# Minimum direct gaps computed for a set of crystals of four elements

The table lists minimum direct gaps for 12 crystals of four elements, calculated with MS2 in GPAW 26.7.0. All crystals were first relaxed with r2SCAN, and the calculations were then performed on the relaxed structures. The mean atomic mass depends only on the formula of a crystal and is therefore not part of the calculated results.

| crystal | structure | minimum direct gap (eV) | mean atomic mass (u) |
|---|---|---|---|
| Sc2GaInSe6 | R3 | 1.267 | 74.8 |
| AlGa4InN6 | P3m1 | 0.949 | 42.1 |
| Mg2HfGeO6 | Cc | 3.614 | 39.6 |
| CdSiSbAs | I2_12_12_1 | 0.513 | 84.3 |
| Al3GaIn2As6 | P3m1 | 0.651 | 69.2 |
| K2SnPbF6 | P4/mmm | 2.013 | 51.8 |
| AlInBN3 | P3m1 | 1.199 | 32.4 |
| Sr2ZrPbO6 | Fm-3m | 3.143 | 57.0 |
| ScAl2InN4 | P4mm | 1.156 | 33.7 |
| Al3GaIn2N6 | P3m1 | 0.834 | 38.7 |
| Al3GaIn2P6 | P3m1 | 1.603 | 47.2 |
| SiGeAs2O | P2_1 | 1.422 | 53.3 |

Of all the entries, Mg2HfGeO6 reaches the largest minimum direct gap and CdSiSbAs the smallest, with 3.614 eV and 0.513 eV respectively. Knowing the minimum direct gap of a crystal in this set says little about its mean atomic mass. Separating the table into crystals that contain oxygen and those that do not gives mean minimum direct gaps of 2.726 eV for the 3 in the first group and 1.132 eV for the rest.